Calculated values of density, mean nearest-neighbour distance and formation energy for crystals that contain titanium

Here I collect 14 crystals that contain titanium and give their density, mean nearest-neighbour distance and formation energy, each calculated with PBE using VASP 6.6.1.

| crystal | structure | density (g/cm³) | mean nearest-neighbour distance (Å) | formation energy (eV/atom) |
|---|---|---|---|---|
| Li8TiGeO8 | Amm2 | 2.8 | 1.8769 | −2.226 |
| HfTi2SnS8 | C222 | 3.8 | 2.4179 | −0.947 |
| Ti3VO8 | C2/m | 4.2 | 1.9430 | −2.848 |
| TiGeSn2Se8 | P-4 | 4.3 | 2.4338 | −0.430 |
| Ti2VNiSi4 | Pm | 4.7 | 2.4047 | −0.460 |
| Ti2TaAl11Ni2 | P4mm | 4.8 | 2.7014 | −0.349 |
| TiTaAl6 | C2/m | 5.1 | 2.7144 | −0.369 |
| ZrTi2MoSi4 | C2/m | 5.1 | 2.5308 | −0.531 |
| ScZrTiTaO8 | I-4 | 6.3 | 1.9847 | −3.139 |
| TiMoN | R3m | 7.1 | 2.0883 | −0.778 |
| TiTa2NbO8 | Imm2 | 7.4 | 2.0175 | −2.722 |
| Ti3CoRuMo | P4mm | 7.6 | 2.6498 | −0.411 |
| TiTaCu2 | Heusler | 9.9 | 2.6832 | 0.093 |
| TiVW2N2 | Imm2 | 11.7 | 2.0745 | −0.628 |

The formation energy ranges from −3.139 eV/atom for ScZrTiTaO8 to 0.093 eV/atom for TiTaCu2. As a tendency, the formation energy and the mean nearest-neighbour distance rise together in this table. The tendency does not hold for Li8TiGeO8 and ScZrTiTaO8. The formation energy of Li8TiGeO8 is −2.226 eV/atom and that of ScZrTiTaO8 is −3.139 eV/atom, but the mean nearest-neighbour distance of Li8TiGeO8, 1.8769 Å, is smaller than the 1.9847 Å of ScZrTiTaO8. Comparing TiTaCu2 with TiTaAl6 gives another exception. With 0.093 eV/atom against −0.369 eV/atom, the formation energy of TiTaCu2 is higher, whereas its mean nearest-neighbour distance is smaller: 2.6832 Å against 2.7144 Å. Of the crystals in the table, 4 contain oxygen. Their mean formation energy is −2.734 eV/atom, while the others average −0.481 eV/atom.